## A data brief on crystals that contain aluminium: minimum direct gap and effective hole mass

The table below gives the minimum direct gap and effective hole mass of 13 crystals that contain aluminium, calculated with PBE+D3 in GPAW 26.7.0.

```
crystal,minimum direct gap (eV),hole mass (mₑ)
AlP (wurtzite),2.404,0.44
AlInO3 (R-3c),2.115,1.67
AlGaTe2 (P3m1),0.913,0.29
Al3SbAs2 (P3m1),0.706,0.23
AlGa2InAs4 (P-4m2),0.337,0.07
AlGa2InP4 (P-4m2),1.366,0.23
Al2InSb3 (P3m1),0.622,0.11
GaAlP2 (P3m1),1.715,0.32
AlGa2InAs4 (Pm),0.404,0.08
AlInS3 (R32),1.650,0.68
Al4SbAs3 (Amm2),0.791,0.22
InAlN2 (P3m1),0.927,0.40
GaAlN2 (P3m1),2.693,0.64
```

- The effective hole mass is largest for AlInO3 and smallest for AlGa2InAs4 (P-4m2), with values of 1.67 mₑ and 0.07 mₑ.
- Crystals with a larger effective hole mass tend to have a larger minimum direct gap as well.
- For AlInO3 and GaAlN2, the relation is reversed. The effective hole mass of AlInO3 is larger (1.67 mₑ against 0.64 mₑ), but its minimum direct gap is smaller (2.115 eV against 2.693 eV).
- Taking only the 4 crystals that contain arsenic, the effective hole mass averages 0.15 mₑ. The remaining crystals average 0.53 mₑ.